We calculated the change in volume per atom, distance to the site's neighbours and substitution energy of 9 point defects in crystals that contain tellurium. The method was MACE-MPA-0, and the program was MACE 0.3.16.

```
crystal	crystal structure	defect	change in volume (%)	mean distance to neighbours (Å)	substitution energy (eV)
Cd5Te4Se	Cm	P-doped, cell of 30 atoms	-2.3	2.526	0.9
PbTe	rock salt	Ti-doped, cell of 32 atoms	-1.7	2.985	0.2
Li3TlTe3	Pm-3m	Cd-doped, cell of 28 atoms	-1.6	2.958	-0.3
GeSn2Te4	P-1	Al-doped, cell of 35 atoms	-0.9	2.891	-0.3
AgInTe2	R-3m	Mg-doped, cell of 28 atoms	-0.6	3.023	-0.7
Nb3Te	Pm-3n	I-doped, cell of 32 atoms	-0.3	3.052	2.7
ThSbTe	P4/nmm	Ba-doped, cell of 24 atoms	2.1	3.437	-0.2
MgZn3Te4	Pmm2	Sb-doped, cell of 32 atoms	2.4	3.028	2.1
InTlTe2	I4/mcm	Mg-doped, cell of 32 atoms	2.4	3.604	0.0
```

For these crystals, the distance to the site's neighbours and the substitution energy do not seem to be related. Of all crystals here, I-doped Nb3Te has the highest substitution energy. Its value is 2.7 eV. The lowest substitution energy belongs to Mg-doped AgInTe2, with −0.7 eV. The distance to the site's neighbours is almost equal for Mg-doped AgInTe2 (3.023 Å) and Sb-doped MgZn3Te4 (3.028 Å). The substitution energy is not: −0.7 eV for Mg-doped AgInTe2, 2.1 eV for Sb-doped MgZn3Te4. These are neutral defects. The energies are given for atoms exchanged with the pure elements.